## Crystals of space group Pmn2_1: minimum direct gaps

This table covers minimum direct gaps for 7 crystals of space group Pmn2_1. The numbers come from calculations. They were run in SIESTA with WC. The structures came from an earlier relaxation. That relaxation used PBE. One column is not computed: the mean atomic mass. It is taken from the formula.

```
crystal	mean atomic mass (u)	minimum direct gap (eV)
HfTiNi2Sn2	96.9	0.4
HfWO5	63.2	1.1
In2SeS	85.2	1.4
Ga2SeS	62.6	1.6
Al2SeS	41.2	1.7
TiWO5	44.5	1.8
GaAlN2	31.2	2.8
```

GaAlN2 has the largest minimum direct gap in the table, at 2.8 eV. HfTiNi2Sn2 has the smallest, at 0.4 eV. Compare the minimum direct gap with the mean atomic mass. Crystals with a larger minimum direct gap mostly have a lower mean atomic mass. This is a tendency, not a rule. An exception is In2SeS compared with HfWO5. Its minimum direct gap is larger: 1.4 eV versus 1.1 eV. Its mean atomic mass is higher: 85.2 u versus 63.2 u. Here the minimum direct gap drops steadily: Al2SeS 1.7 eV, Ga2SeS 1.6 eV, In2SeS 1.4 eV. The only change is one element, going down its group.